Poisson's ratio and density of states near the Fermi level of crystals that contain gallium

Listed are 13 crystals that contain gallium and their Poisson's ratio and density of states near the Fermi level. The calculations used r2SCAN and were carried out in the unnamed plane-wave code.

| crystal | structure | Poisson's ratio | DOS within 0.2 eV of the Fermi level (states/eV per atom) |
|---|---|---|---|
| GaInSe3 | R32 | 0.3703 | 0.1 |
| LaGaRu | P4/nmm | 0.3115 | 0.4 |
| CrGaCo2 | Heusler | 0.3097 | 0.6 |
| Sc2GaCo | P4/mmm | 0.2545 | 0.5 |
| TaGa3 | I4/mmm | 0.2368 | 0.2 |
| GaInTe3 | R32 | 0.4196 | 0.1 |
| GaNi5P | P4/mmm | 0.2926 | 0.2 |
| LiGa2 | fluorite | 0.4222 | 0.3 |
| LaGa3Rh | I4mm | 0.3438 | 0.6 |
| AlGaNi2 | Heusler | 0.3384 | 0.4 |
| GaPd | CsCl type | 0.4109 | 0.3 |
| ThGa | Cmcm | 0.2552 | 0.8 |
| GaIn2SbAs2 | P3m1 | 0.2748 | 0.1 |

Between the density of states near the Fermi level and the Poisson's ratio, this table shows no clear connection. LiGa2 has the highest Poisson's ratio in the table, 0.4222. The lowest Poisson's ratio belongs to TaGa3, at 0.2368.